**Computed values of maximum zone-centre phonon frequency without LO shift, Debye temperature and elastic constant C11 for crystals of space group P3m1**

Calculations with PBEsol in VASP yield the maximum zone-centre phonon frequency without LO shift, Debye temperature and elastic constant C11 of 16 crystals of space group P3m1, which the table collects.

| crystal | max. phonon at Γ, no LO shift (cm⁻¹) | elastic Debye temperature (K) | C11 (GPa) |
|---|---|---|---|
| AlB2N3 | 1158 | 1266.9 | 564 |
| AlGa3PN3 | 704 | 565.6 | 259 |
| Si7Ge | 497 | 562.0 | 180 |
| ZnGeN2 | 766 | 537.9 | 273 |
| CdSiCS | 645 | 473.7 | 207 |
| Zn3CdS4 | 342 | 306.0 | 108 |
| AlIn3SbAs3 | 298 | 236.4 | 87 |
| MgCd2SeS2 | 342 | 224.6 | 84 |
| MgZnCdSe3 | 299 | 219.1 | 81 |
| InNiAg | 190 | 212.9 | 197 |
| ZnBeHgTe3 | 460 | 200.9 | 78 |
| Ca2SbCl | 238 | 185.2 | 47 |
| Cd2HgSeS2 | 286 | 184.0 | 85 |
| Mg3Zn2CdTe6 | 284 | 183.9 | 61 |
| Hg4Te3Se | 160 | 135.5 | 62 |
| HgPb2TeS2 | 218 | 108.1 | 65 |

Of the crystals in the table, AlB2N3 has the highest maximum zone-centre phonon frequency without LO shift, 1158 cm⁻¹, and Hg4Te3Se the lowest maximum zone-centre phonon frequency without LO shift, 160 cm⁻¹. A higher maximum zone-centre phonon frequency without LO shift is, for the most part, accompanied by a higher Debye temperature. The tendency does not hold for ZnBeHgTe3 and AlIn3SbAs3. Although ZnBeHgTe3 has a higher maximum zone-centre phonon frequency without LO shift (460 cm⁻¹, compared with 298 cm⁻¹), its Debye temperature is lower: 200.9 K against 236.4 K. Averaged over the 3 crystals that contain nitrogen, the maximum zone-centre phonon frequency without LO shift is 876 cm⁻¹. Over the remaining crystals it is 328 cm⁻¹.